The table lists 10 crystals that contain iron. For each, the band gap and net spin moment per atom come from HSE06 calculations run in VASP. The crystal structures had been relaxed with PBEsol before these calculations.

| crystal | band gap (eV) | net moment per atom (μB) |
|---|---|---|
| AlFe2BiO6 (R3) | 2.71 | 0.0 |
| Al4FeHgSe8 (F-43m) | 1.96 | 0.3 |
| Ca2FeCuO4 (P4/mmm) | 0.00 | 0.4 |
| GaFeSb2O6 (R3) | 2.77 | 0.5 |
| LaFeBi2O6 (R3) | 3.08 | 0.5 |
| LiFeNO4 (Pnma) | 3.74 | 0.6 |
| MnFePb4Te2Se4 (P3m1) | 0.00 | 0.7 |
| TaNbFe2O8 (Imm2) | 2.96 | 0.8 |
| FeGe (P6/mmm) | 0.00 | 1.2 |
| FeTe (NiAs type) | 0.00 | 1.3 |

FeTe has the largest net spin moment per atom in the table (1.3 μB). The smallest net spin moment per atom belongs to AlFe2BiO6 (0.0 μB). The net spin moment per atom does not follow the band gap in any clear way in this set. The mean net spin moment per atom is 0.5 μB for the 6 crystals that contain oxygen and 0.9 μB for the remainder.